We used VASP with PBE to calculate the electron affinity, ionisation energy and band gap of 10 films that contain aluminium, and the table summarizes what came out. Each structure was first relaxed with PBEsol, and these calculations started from the result.

```
crystal,crystal structure,film,electron affinity (eV),ionisation energy (eV),band gap (eV)
Al3GaO6(11-20),R-3,4.8 Å,3.95,6.9,2.9
AlInSbAs(11-20),R3m,6.5 Å,4.68,4.9,0.2
AlInP2(11-20),P3m1,6.0 Å,4.43,5.6,1.1
AlIn2SbP2(010),Imm2,4.2 Å,3.55,4.5,0.9
ScAlInN3(010),Imm2,8.9 Å,2.69,4.3,1.6
Al2GaAs3(100),I-4m2,8.0 Å,4.16,5.2,1.1
La2ScAlO6(11-20),R-3,5.6 Å,2.03,5.8,3.8
Al6SbAs2P3(100),C2,18.0 Å,4.46,5.3,0.8
ScAlN2(11-20),P3m1,10.0 Å,2.06,4.3,2.2
AlN(110),zinc blende,7.7 Å,3.17,5.5,2.3
```

The band gap and the electron affinity broadly move in opposite directions: a larger band gap usually comes with a smaller electron affinity. A counterexample is Al3GaO6(11-20), whose band gap (2.9 eV) is larger than that of ScAlInN3(010) (1.6 eV) but whose electron affinity (3.95 eV) is larger than the value for ScAlInN3(010) (2.69 eV). Across the table, the electron affinity ranges from 2.03 eV for La2ScAlO6(11-20) to 4.68 eV for AlInSbAs(11-20). The 3 crystals that contain scandium have a mean electron affinity of 2.26 eV, compared with 4.06 eV for the others.